# Crystals of space group Cm: calculated maximum zone-centre phonon frequency without LO shift, minimum optical phonon frequency and band gap

I calculated the maximum zone-centre phonon frequency without LO shift, minimum optical phonon frequency and band gap of 6 crystals of space group Cm with PBE+D3(BJ), using the unnamed plane-wave code, and collect the results in the table below.

```
crystal    max. phonon at Γ, no LO shift (cm⁻¹)  min. optical phonon at Γ (cm⁻¹)  band gap (eV)
Bi2I5Br                                  142.79                               32          2.171
MgSn5O6                                  561.04                               41          0.765
Ga2SbBr                                  232.69                               26          0.633
In4TeSeS2                                279.27                               38          0.485
Al2SbBr                                  382.68                              -73          0.402
In2SbBr                                  173.27                               22          0.387
```

On the whole, the minimum optical phonon frequency rises with the band gap: where the band gap is larger, the minimum optical phonon frequency is mostly higher too. This does not hold for Bi2I5Br and MgSn5O6. Although Bi2I5Br has the larger band gap (2.171 eV against 0.765 eV), its minimum optical phonon frequency (32 cm⁻¹) is lower than that of MgSn5O6 (41 cm⁻¹). Averaged over the 3 crystals that contain antimony, the minimum optical phonon frequency is -8 cm⁻¹. For the other crystals the mean is 37 cm⁻¹.

When reading the phonon frequencies in the table, a negative sign should be taken to mean an imaginary frequency. I take such a result to indicate that the structure is not stable as given.